Calculated density of states near the Fermi level and distance to the site's neighbours of point defects in crystals that contain zirconium

Listed are 8 point defects in crystals that contain zirconium with their density of states near the Fermi level and distance to the site's neighbours, as calculated with r2SCAN in VASP 6.6.1.

```
crystal    crystal structure                      defect  DOS within 0.4 eV of the Fermi level (states/eV per atom)  mean distance to neighbours (Å)
ZrV2             cubic Laves  Sc-doped, cell of 24 atoms                                                        1.9                             3.16
Zr2Hf2C3N               R-3m  Mo-doped, cell of 32 atoms                                                        0.2                             2.29
ZrTiSi2               Pmc2_1                      25% Nb                                                        0.4                             2.69
Zr2HfN3               I4/mmm                     16.7% C                                                        0.3                             2.29
ZrHfAl4C5                R3m                       20% N                                                        0.1                             2.04
ZrCuSi2               P4/nmm  Al-doped, cell of 32 atoms                                                        0.4                             2.77
Zr3N2                   R-3c                    8.33% Pb                                                        0.5                             2.69
ZrGa3                 I4/mmm                     3.7% Al                                                        0.3                             2.90
```

- Of the crystals listed, Sc-doped ZrV2 has the largest distance to the site's neighbours (3.16 Å) and ZrHfAl4C5 with 20% N the smallest distance to the site's neighbours (2.04 Å).
- A larger distance to the site's neighbours tends to go with a higher density of states near the Fermi level.
- The tendency does not hold for ZrGa3 with 3.7% Al and Zr3N2 with 8.33% Pb: the distance to the site's neighbours of ZrGa3 with 3.7% Al is larger (2.90 Å against 2.69 Å), while its density of states near the Fermi level is lower (0.3 states/eV per atom against 0.5 states/eV per atom).